What follows is a table of 9 point defects in crystals that contain bismuth. For each, the substitution energy, change in volume per atom and distance to the site's neighbours come from calculations with PBEsol, carried out in VASP 6.6.1.

| crystal | crystal structure | defect | substitution energy (eV) | change in volume (%) | mean distance to neighbours (Å) |
|---|---|---|---|---|---|
| BiVO4 | I4_1/amd | Cd-doped, cell of 36 atoms | 2.61 | -2.255 | 2.439 |
| Na3BiO4 | P2/c | Li-doped, cell of 32 atoms | -0.30 | -1.647 | 2.360 |
| Y2CoAgBi2 | R3m | Zr-doped, cell of 24 atoms | 1.21 | -0.691 | 2.332 |
| Na3Bi | Fm-3m | Sb-doped, cell of 32 atoms | -0.12 | -0.653 | 3.250 |
| Al8BiAs7 | Pmm2 | Ga-doped, cell of 32 atoms | 0.28 | -0.040 | 2.490 |
| K2Hg2BiSb | P-6m2 | Cd-doped, cell of 24 atoms | 0.04 | 0.138 | 2.811 |
| YNiBi | half-Heusler | Pb-doped, cell of 24 atoms | 0.73 | 0.321 | 2.778 |
| SrAg4BiSb | R3m | Cd-doped, cell of 28 atoms | 0.16 | 0.585 | 3.146 |
| La2BiO2 | I4/mmm | Pb-doped, cell of 25 atoms | 0.75 | 0.623 | 3.895 |

As a rule of thumb, the distance to the site's neighbours follows the change in volume per atom here. A crystal whose change in volume per atom is larger mostly has a distance to the site's neighbours that is larger. Compare Pb-doped YNiBi and Sb-doped Na3Bi: the change in volume per atom is larger for Pb-doped YNiBi (0.321 %, against -0.653 %), while the distance to the site's neighbours is smaller (2.778 Å, against 3.250 Å). On average, the change in volume per atom is -1.093 % for the 3 crystals that contain oxygen and -0.057 % for the remaining ones.

The defects are neutral, and the energies listed assume that atoms are exchanged with the pure elements.